# Effective hole mass, band gap and effective electron mass of crystals that contain antimony

Listed below are the effective hole mass, band gap and effective electron mass of 6 crystals that contain antimony, as calculated with mTASK in VASP 6.6.1. The structures used here come from an earlier relaxation with r2SCAN. The column with the mean atomic mass needs no calculation, since the formula alone determines it. These calculations say nothing about whether every crystal here can be made, and some are known only on paper.

\begin{tabular}{lrrrrr}
\hline
crystal & structure & mean atomic mass (u) & hole mass (mₑ) & band gap (eV) & electron mass (mₑ) \\
\hline
In3Sb2P & Imm2 & 103 & 0.08 & 0.482 & 0.04 \\
In6SbAsP4 & C222 & 84 & 0.16 & 1.100 & 0.08 \\
CaMg2SbN & P4/mmm & 45 & 0.22 & 1.250 & 0.17 \\
B3SbAsP & P3m1 & 43 & 0.20 & 0.754 & 0.30 \\
Al3SbAsP & P3m1 & 51 & 0.28 & 1.536 & 0.32 \\
Al6SbAs4P & P3m1 & 51 & 0.31 & 1.756 & 0.37 \\
\hline
\end{tabular}

In most cases, the crystal with the larger effective electron mass also has the larger effective hole mass. B3SbAsP and CaMg2SbN go against this tendency. With an effective electron mass of 0.30 mₑ, B3SbAsP is above CaMg2SbN (0.17 mₑ), while the effective hole mass of B3SbAsP, 0.20 mₑ, is smaller than that of CaMg2SbN, 0.22 mₑ. Al6SbAs4P has the largest effective electron mass of all entries (0.37 mₑ), while In3Sb2P has the smallest (0.04 mₑ).